### The ionisation energy, electron affinity and band gap of films with (010) faces

The table below holds the ionisation energy, electron affinity and band gap of 9 films with (010) faces. All values were calculated with PBE in CP2K.

```json
[
  {"crystal": "GaAlN2(010)", "crystal structure": "Pmc2_1", "film": "5.5 Å", "ionisation energy (eV)": 5.7, "electron affinity (eV)": 3.5, "band gap (eV)": 2.18},
  {"crystal": "Ge5Te4S(010)", "crystal structure": "Cm", "film": "4.2 Å", "ionisation energy (eV)": 4.7, "electron affinity (eV)": 3.9, "band gap (eV)": 0.84},
  {"crystal": "Si2Ge3Sn(010)", "crystal structure": "Imm2", "film": "6.1 Å, H-capped", "ionisation energy (eV)": 4.0, "electron affinity (eV)": 3.2, "band gap (eV)": 0.86},
  {"crystal": "CaF2(010)", "crystal structure": "–", "film": "8 Å, F at the surface", "ionisation energy (eV)": 8.0, "electron affinity (eV)": 2.4, "band gap (eV)": 5.63},
  {"crystal": "ZnCdSnO4(010)", "crystal structure": "–", "film": "10 Å, Zn at the surface", "ionisation energy (eV)": 6.8, "electron affinity (eV)": 5.9, "band gap (eV)": 0.92},
  {"crystal": "CsRbAu2Se2(010)", "crystal structure": "Amm2", "film": "14.3 Å", "ionisation energy (eV)": 4.1, "electron affinity (eV)": 2.5, "band gap (eV)": 1.56},
  {"crystal": "SrCaH4(010)", "crystal structure": "–", "film": "14 Å, H at the surface", "ionisation energy (eV)": 3.8, "electron affinity (eV)": 0.9, "band gap (eV)": 2.95},
  {"crystal": "ZnGeN2(010)", "crystal structure": "Pna2_1", "film": "13.0 Å", "ionisation energy (eV)": 6.0, "electron affinity (eV)": 4.4, "band gap (eV)": 1.56},
  {"crystal": "Ca2HF3(010)", "crystal structure": "–", "film": "7 Å, H at the surface", "ionisation energy (eV)": 5.8, "electron affinity (eV)": 0.9, "band gap (eV)": 4.91}
]
```

A larger band gap mostly goes with a smaller electron affinity. The tendency does not hold for ZnGeN2(010) and Si2Ge3Sn(010): the band gap of ZnGeN2(010) is larger (1.56 eV against 0.86 eV), but its electron affinity, 4.4 eV, is larger than that of Si2Ge3Sn(010), 3.2 eV. Among the crystals, 3 contain calcium. Their mean band gap is 4.50 eV, that of the others 1.32 eV. The band gap of CaF2(010), 5.63 eV, is the largest in the table, and that of Ge5Te4S(010), 0.84 eV, is the smallest.